### Mean nearest-neighbour distance, Debye temperature, Young's modulus and Poisson's ratio for a set of crystals that contain magnesium

We calculated the mean nearest-neighbour distance, Debye temperature, Young's modulus and Poisson's ratio of 6 crystals that contain magnesium with GFN1-xTB. The runs were done in tblite. The table shows the results.

```json
[
  {"crystal": "MgGa2O4", "structure": "Imma", "mean nearest-neighbour distance (Å)": 1.923, "elastic Debye temperature (K)": 507.96, "Young's modulus (GPa)": 148.60, "Poisson's ratio": 0.293},
  {"crystal": "MgGa2O4", "structure": "R3m", "mean nearest-neighbour distance (Å)": 1.947, "elastic Debye temperature (K)": 454.80, "Young's modulus (GPa)": 119.99, "Poisson's ratio": 0.320},
  {"crystal": "MgGa4CdO8", "structure": "R3m", "mean nearest-neighbour distance (Å)": 1.968, "elastic Debye temperature (K)": 359.31, "Young's modulus (GPa)": 89.20, "Poisson's ratio": 0.349},
  {"crystal": "MgGa2O4", "structure": "spinel", "mean nearest-neighbour distance (Å)": 2.008, "elastic Debye temperature (K)": 419.78, "Young's modulus (GPa)": 102.43, "Poisson's ratio": 0.337},
  {"crystal": "MgZnGa4O8", "structure": "F-43m", "mean nearest-neighbour distance (Å)": 2.039, "elastic Debye temperature (K)": 400.25, "Young's modulus (GPa)": 100.12, "Poisson's ratio": 0.327},
  {"crystal": "MgGa4CdO8", "structure": "F-43m", "mean nearest-neighbour distance (Å)": 2.048, "elastic Debye temperature (K)": 349.74, "Young's modulus (GPa)": 83.93, "Poisson's ratio": 0.348}
]
```

The largest value of the Poisson's ratio is 0.349, for MgGa4CdO8 (R3m). The smallest is 0.293, for MgGa2O4 (Imma). The Young's modulus and the Poisson's ratio tend to move in opposite directions. A higher Young's modulus mostly goes with a lower Poisson's ratio. Compare MgGa4CdO8 (R3m) and MgGa4CdO8 (F-43m). MgGa4CdO8 (R3m) has a higher Young's modulus, 89.20 GPa against 83.93 GPa. Yet its Poisson's ratio is higher, 0.349 against 0.348.